Table of formation energy and volume per atom for crystals that contain sulfur

For 9 crystals that contain sulfur, the table gives the formation energy and volume per atom as calculated with PET-OMAD-S in UPET. The mean atomic mass follows from the formula and is not a calculated result.

```
crystal      structure  mean atomic mass (u)  formation energy (eV/atom)  volume per atom (Å³)
ScNbS3             R-3                  46.8                       −1.50                  19.2
Mg2SeS              Cm                  39.9                       −1.32                  24.3
NaAlS2           I-42d                  28.5                       −1.21                  22.3
Mg2ZnCdSeS3         Cm                  50.2                       −1.02                  23.0
ZrSnS4            Imma                  56.4                       −0.95                  22.9
Zn3Cd2Se2S3        R3m                  67.5                       −0.68                  22.6
ZnCd3SeS3           Cm                  72.2                       −0.64                  24.1
Pb5Te4S         I4/mmm                 157.8                       −0.38                  32.0
GeSnSeS             Cm                  75.6                       −0.34                  23.4
```

A higher mean atomic mass mostly goes with a higher formation energy. One exception is ScNbS3, whose mean atomic mass (46.8 u) is higher than that of NaAlS2 (28.5 u) while its formation energy (−1.50 eV/atom) is lower than that of NaAlS2 (−1.21 eV/atom). The formation energy ranges from −1.50 eV/atom for ScNbS3 to −0.34 eV/atom for GeSnSeS.